Using FLEUR with WC, we computed the Fermi velocity and density of states near the Fermi level for a set of 8 crystals of two elements, listed in the table that follows. Structural relaxation was done in a separate step with PBE, ahead of these calculations. The mean atomic mass listed for each crystal is fixed by its formula and is not an outcome of the calculations.

<table>
<tr><th>crystal</th><th>structure</th><th>mean atomic mass (u)</th><th>mean Fermi velocity (×10⁵ m/s)</th><th>DOS within 0.2 eV of the Fermi level (states/eV per atom)</th></tr>
<tr><td>VMn</td><td>CsCl type</td><td>52.94</td><td>4.9</td><td>0.372</td></tr>
<tr><td>Ta2N</td><td>CdI2 type</td><td>125.30</td><td>6.5</td><td>0.389</td></tr>
<tr><td>LuAu</td><td>CsCl type</td><td>185.97</td><td>7.1</td><td>0.491</td></tr>
<tr><td>MoN</td><td>WC type</td><td>54.98</td><td>6.1</td><td>0.559</td></tr>
<tr><td>VP</td><td>NiAs type</td><td>40.96</td><td>2.3</td><td>0.644</td></tr>
<tr><td>NiS</td><td>NiAs type</td><td>45.38</td><td>3.3</td><td>0.655</td></tr>
<tr><td>TiAs</td><td>rock salt</td><td>61.39</td><td>4.3</td><td>0.803</td></tr>
<tr><td>TiAg</td><td>WC type</td><td>77.87</td><td>2.5</td><td>1.402</td></tr>
</table>

The highest density of states near the Fermi level belongs to TiAg and the lowest density of states near the Fermi level to VMn, with 1.402 states/eV per atom and 0.372 states/eV per atom respectively. Sorting the table by Fermi velocity shows that the density of states near the Fermi level mostly goes the other way, so a higher Fermi velocity tends to go with a lower density of states near the Fermi level. An exception to this trend shows up with LuAu and VMn. Although LuAu has the higher Fermi velocity of the two (7.1 ×10⁵ m/s against 4.9 ×10⁵ m/s), its density of states near the Fermi level is higher, at 0.491 states/eV per atom against 0.372 states/eV per atom.